### Mean nearest-neighbour distances for a set of crystals that contain cobalt

The mean nearest-neighbour distances were calculated for 8 crystals that contain cobalt. The method is PBE. The program is SIESTA. The column for mean atomic mass follows directly from each formula.

| crystal | structure | mean atomic mass (u) | mean nearest-neighbour distance (Å) |
|---|---|---|---|
| CoNi4Si10 | R-3m | 38.30 | 2.3366 |
| CoNiSi4 | P4/nmm | 38.33 | 2.3217 |
| CoAgB2 | Amm2 | 47.11 | 1.9356 |
| CoAgSi2 | Pmn2_1 | 55.74 | 2.3647 |
| Co3Ni3Cu2 | P-4m2 | 60.00 | 2.4987 |
| FeCoNi5Pd | P4/mmm | 64.33 | 2.4992 |
| CaFeCoSb2 | I-4m2 | 79.68 | 2.7056 |
| TaCoNiIr | Pmmm | 122.70 | 2.6320 |

Crystals with a larger mean nearest-neighbour distance mostly have a higher mean atomic mass. One exception is CoNi4Si10. It has a larger mean nearest-neighbour distance than CoAgB2 (2.3366 Å against 1.9356 Å), but a lower mean atomic mass (38.30 u against 47.11 u).

Whether all of these crystals can be made is not settled by these calculations. Some are only on paper.